Screening of elemental crystals: density and volume per atom

The table below lists the density and volume per atom of 11 elemental crystals, calculated with PBE in the unnamed plane-wave code.

| crystal | density (g/cm³) | volume per atom (Å³) |
|---|---|---|
| Ba (Pm-3m) | 3.705 | 61.5 |
| Sb (P4/mbm) | 6.166 | 32.8 |
| Y (R-3m) | 4.554 | 32.4 |
| Se (C2) | 4.406 | 29.8 |
| In (Cmcm) | 6.873 | 27.7 |
| Sn (Cmme) | 7.245 | 27.2 |
| Si (P4_122) | 2.370 | 19.7 |
| P (Imma) | 3.213 | 16.0 |
| H (I4/mmm) | 0.105 | 15.9 |
| P (hcp) | 3.395 | 15.2 |
| Mn (fcc) | 8.511 | 10.7 |

Ba shows the largest volume per atom in the set, 61.5 Å³, while the smallest volume per atom, 10.7 Å³, is found for Mn. No clear relation between density and volume per atom is apparent in this table. The relation used here is that the density is the mean atomic mass, in u, divided by the volume per atom, in Å³, with a factor of 1.6605 for the conversion to g/cm³.